A table of band gap, density and maximum zone-centre phonon frequency without LO shift for crystals that contain lutetium

Using the unnamed code with r2SCAN, the band gap, density and maximum zone-centre phonon frequency without LO shift were calculated for 14 crystals that contain lutetium, and the table below gives the values.

| crystal | band gap (eV) | density (g/cm³) | max. phonon at Γ, no LO shift (cm⁻¹) |
|---|---|---|---|
| LuCo2 (cubic Laves) | 0.0 | 11.08 | 280.45 |
| LuTiSi (P4/nmm) | 0.0 | 7.17 | 308.93 |
| LuBiO4 (C2/c) | 1.0 | 9.75 | 642.31 |
| LuGa2InO6 (P-3m1) | 2.4 | 7.45 | 698.10 |
| KLuS2 (R-3m) | 2.7 | 4.68 | 286.40 |
| LuScAlBiO6 (R3) | 3.0 | 7.55 | 680.04 |
| Li2LuInO4 (I-4m2) | 3.2 | 6.75 | 539.63 |
| LuTaO4 (Cmc2_1) | 4.0 | 8.94 | 917.61 |
| LuAlGa2O6 (R3) | 4.3 | 7.17 | 705.50 |
| LuTaO4 (C2/c) | 4.6 | 9.82 | 824.25 |
| LuYTa2O8 (C2) | 4.6 | 8.66 | 822.19 |
| LuAlO3 (R32) | 4.9 | 7.57 | 711.65 |
| LuHO2 (Pmn2_1) | 5.0 | 7.94 | 3070.75 |
| LuAl3O6 (R3) | 5.9 | 6.14 | 751.89 |

With 3070.75 cm⁻¹, LuHO2 shows the highest maximum zone-centre phonon frequency without LO shift of the set, whereas LuCo2, at 280.45 cm⁻¹, shows the lowest maximum zone-centre phonon frequency without LO shift. On the whole, a higher maximum zone-centre phonon frequency without LO shift goes with a larger band gap in this table.

LuTaO4 (Cmc2_1) and LuAlO3 run against this tendency: the maximum zone-centre phonon frequency without LO shift of LuTaO4 (Cmc2_1) is higher (917.61 cm⁻¹ against 711.65 cm⁻¹), yet its band gap is smaller (4.0 eV against 4.9 eV). LuGa2InO6 and LuAlO3 have nearly the same maximum zone-centre phonon frequency without LO shift, 698.10 cm⁻¹ and 711.65 cm⁻¹, but clearly different band gap, 2.4 eV and 4.9 eV.